For 10 crystals that contain silicon, the table shows band gap and mean nearest-neighbour distance. These are results of r2SCAN+SOC calculations run in VASP.

| crystal | structure | band gap (eV) | mean nearest-neighbour distance (Å) |
|---|---|---|---|
| Mg2Si | antifluorite | 0.432 | 2.74 |
| SiGeSn2 | P-4m2 | 0.173 | 2.62 |
| SiSn | wurtzite | 0.351 | 2.61 |
| SiGe | zinc blende | 0.724 | 2.40 |
| SiGe | wurtzite | 0.605 | 2.40 |
| Si3As4 | P-43m | 0.658 | 2.40 |
| SiPbC2 | P-4m2 | 1.069 | 2.02 |
| SiSnC2 | P-4m2 | 1.342 | 1.99 |
| GeSiC2 | P-4m2 | 1.777 | 1.92 |
| SiC | zinc blende | 1.719 | 1.89 |

At the top of the range in mean nearest-neighbour distance stands Mg2Si, with 2.74 Å. At the bottom stands SiC, with 1.89 Å. On the whole, the band gap is smaller where the mean nearest-neighbour distance is larger. Mg2Si goes against this. Its mean nearest-neighbour distance is larger than that of SiGeSn2 (2.74 Å against 2.62 Å), yet its band gap is larger (0.432 eV against 0.173 eV).